**The formation energy and shear modulus of crystals that contain lead**

The table below lists the formation energy and shear modulus of 8 crystals that contain lead, calculated with AM05 in SIESTA.

| crystal | structure | formation energy (eV/atom) | shear modulus (GPa) |
|---|---|---|---|
| Cd2NiAuPb2 | F222 | 0.068 | 20.6 |
| Pb3SeS2 | P-3m1 | -0.585 | 31.5 |
| Hg3PbS4 | P-43m | -0.392 | 11.0 |
| Mg3PbSe2S2 | Cmmm | -1.104 | 36.2 |
| Cu2PbS2 | I4/mmm | -0.247 | 27.9 |
| InPbI3 | Cmcm | -0.839 | 5.2 |
| Pb2SeS | P4/mmm | -0.605 | 30.3 |
| CsPbIF2 | P4/mmm | -1.998 | 11.8 |

The formation energy ranges from -1.998 eV/atom for CsPbIF2 to 0.068 eV/atom for Cd2NiAuPb2. The shear modulus and the formation energy show no clear relation in this table.